## Crystals that contain tellurium: formation energy, minimum optical phonon frequency, bulk modulus and Debye temperature

For this part of the report we calculated the formation energy, minimum optical phonon frequency, bulk modulus and Debye temperature of 15 crystals that contain tellurium using MACE-MPA-0 in MACE 0.3.16, and the results are collected in the table.

```
crystal     structure  formation energy (eV/atom)  min. optical phonon at Γ (cm⁻¹)  bulk modulus (GPa)  elastic Debye temperature (K)
TaTeO            Cmmm                      -1.293                             -117              119.11                          250.3
LaAgTeS        P2_1/c                      -1.289                               38               53.86                          210.0
Mg3Te2S         I-4m2                      -1.039                               49               42.33                          227.5
Ca2GaAgTe4      I-42m                      -0.816                               23               30.18                          118.9
MgZn2Te2Se         Cm                      -0.693                               39               42.53                          213.8
Cd3TeSeS         Imm2                      -0.571                               35               40.76                          174.0
Cd2TeSe          P3m1                      -0.550                               31               35.99                          159.4
Cd4Te2SeS        P3m1                      -0.535                               23               37.79                          166.6
SnPb2TeSe2       Immm                      -0.473                              -36               40.99                          170.8
Sn5Te2Se3        R-3m                      -0.382                               24               42.74                          196.7
Sn4TeSeS2        C2/m                      -0.374                              -37               47.36                          202.0
GaInTeSe           C2                      -0.371                               25               12.86                          141.2
BeHg2Te3         P3m1                      -0.149                               21               40.37                          156.5
Cu3PTe4         I-42m                      -0.036                               55               48.19                          188.1
Au4TeSe5         I4/m                       0.044                               26               82.69                          187.3
```

The Debye temperature ranges from 118.9 K for Ca2GaAgTe4 up to 250.3 K for TaTeO. Crystals with a higher bulk modulus mostly also have a higher Debye temperature. Au4TeSe5 and Mg3Te2S depart from this pattern. The bulk modulus is higher for Au4TeSe5 (82.69 GPa) than for Mg3Te2S (42.33 GPa), yet the Debye temperature of Au4TeSe5, at 187.3 K, is lower than the 227.5 K found for Mg3Te2S. The phonon table uses negative numbers for imaginary frequencies. Where one of these shows up, the structure is not stable in this form.